The following table gives elastic constant C33, Debye temperature and elastic constant C13 for 11 crystals of 5 elements. The values were obtained from SevenNet-0 calculations performed with SevenNet 0.13.0.

```
crystal              C33 (GPa)  elastic Debye temperature (K)  C13 (GPa)
HfSiGeSnO8 (I-4m2)         435                            535     134.28
ZrHfSiGeO8 (I-4m2)         420                            559     131.83
Ti2V2Mn2FeCo (P4mm)        315                            302     173.22
MgZnSiGeO6 (R3)            264                            598      77.26
YTaSiGeO8 (I-4)            240                            455     112.50
ScAlSnPbO6 (R3)            200                            427      76.24
YScAlInO6 (R3)             196                            507      63.86
Li4TaNb2BiO12 (R3)         186                            458      60.59
ZnCdSiGeO6 (R3)            128                            420      49.88
CsKHfH6O6 (R3)              42                            208      29.27
CsKPbH6O6 (R3)              35                            192      21.95
```

The table shows a tendency for Debye temperature and elastic constant C33 to increase together: where the Debye temperature is higher, the elastic constant C33 is mostly higher. The tendency does not hold for YScAlInO6 compared with Ti2V2Mn2FeCo. Although the Debye temperature of YScAlInO6 is higher, 507 K as opposed to 302 K, its elastic constant C33 of 196 GPa is lower than the 315 GPa of Ti2V2Mn2FeCo.